A comparison of minimum direct gap, effective hole mass and effective electron mass across crystals of two elements

Using r2SCAN in VASP 6.6.1, I worked out the minimum direct gap, effective hole mass and effective electron mass for 7 crystals of two elements, and these calculated values make up the table below. All structures had first been relaxed with PBE, and these relaxed structures were then used for the calculations.

| crystal | minimum direct gap (eV) | hole mass (mₑ) | electron mass (mₑ) |
|---|---|---|---|
| Si5Ge7 (P3m1) | 0.838 | 0.12 | 0.295 |
| SrO (rock salt) | 3.867 | 0.89 | 0.518 |
| WSe3 (P4/ncc) | 0.654 | 0.82 | 0.692 |
| RuS2 (Pa-3) | 1.030 | 0.98 | 0.357 |
| Si3N4 (P31c) | 5.330 | 1.40 | 0.694 |
| MgTe (P6_3mc) | 3.020 | 0.51 | 0.194 |
| Al2O3 (Ia-3) | 6.048 | 4.03 | 0.383 |

The data suggest that the minimum direct gap tends to increase with the effective hole mass, even if not every crystal follows this. One exception concerns WSe3 and Si5Ge7. The effective hole mass is larger for WSe3 (0.82 mₑ) than for Si5Ge7 (0.12 mₑ), while the minimum direct gap of WSe3, at 0.654 eV, is smaller than that of Si5Ge7, at 0.838 eV.